Comparing density of states near the Fermi level and defect formation energy across titanium vacancies

Here we look at 12 titanium vacancies. For each one the table gives density of states near the Fermi level and defect formation energy, calculated with PBEsol using GPAW.

| crystal | crystal structure | defect | DOS within 0.4 eV of the Fermi level (states/eV per atom) | defect formation energy (eV) |
|---|---|---|---|---|
| ZrTiSi4 | Amm2 | Ti vacancy, cell of 29 atoms | 0.25 | 2.94 |
| TiTa2NbC4 | P2/m | Ti vacancy, cell of 31 atoms | 0.28 | 5.97 |
| TiWSi4 | F222 | Ti vacancy, cell of 35 atoms | 0.32 | 3.13 |
| ZrTi3N4 | Pm-3m | Ti vacancy, cell of 31 atoms | 0.41 | 3.57 |
| Ti2Si3Ge | C2 | Ti vacancy (next to 2 Ge and 8 Si), cell of 35 atoms | 0.41 | 3.78 |
| HfTiSi2 | Pmn2_1 | Ti vacancy, cell of 31 atoms | 0.41 | 3.33 |
| Ti3TaAl8 | Imm2 | Ti vacancy (site 3 of 3), cell of 23 atoms | 0.45 | 2.06 |
| TiAl2Cu | P4/mmm | Ti vacancy, cell of 31 atoms | 0.48 | 1.93 |
| Ti3IrSi4 | Pm | Ti vacancy (site 2 of 3), cell of 31 atoms | 0.51 | 1.60 |
| TiNbRu2 | P4/mmm | Ti vacancy, cell of 31 atoms | 0.59 | 2.09 |
| TiAlNi2 | Heusler | Ti vacancy, cell of 31 atoms | 0.77 | 2.85 |
| Zr2Ti3 | Cm | Ti vacancy (site 4 of 6), cell of 29 atoms | 1.32 | 1.90 |

Most crystals with a higher defect formation energy have a lower density of states near the Fermi level. This is a tendency, not a strict rule. The Ti vacancy in Ti2Si3Ge and the Ti vacancy in ZrTiSi4 go against this tendency. The Ti vacancy in Ti2Si3Ge has the higher defect formation energy of the two (3.78 eV and 2.94 eV), but its density of states near the Fermi level of 0.41 states/eV per atom is higher than that of the Ti vacancy in ZrTiSi4, which is 0.25 states/eV per atom. A useful pair is the Ti vacancy in TiAl2Cu and the Ti vacancy in Zr2Ti3. Their defect formation energy is almost equal (1.93 eV and 1.90 eV), but the density of states near the Fermi level is 0.48 states/eV per atom for the Ti vacancy in TiAl2Cu and 1.32 states/eV per atom for the Ti vacancy in Zr2Ti3. The Ti vacancy in TiTa2NbC4 has the highest defect formation energy in the table, 5.97 eV. At the other end, the Ti vacancy in Ti3IrSi4 has the lowest defect formation energy, 1.60 eV.

These defect energies are for neutral defects. The atoms that are added or removed are exchanged with the pure elements.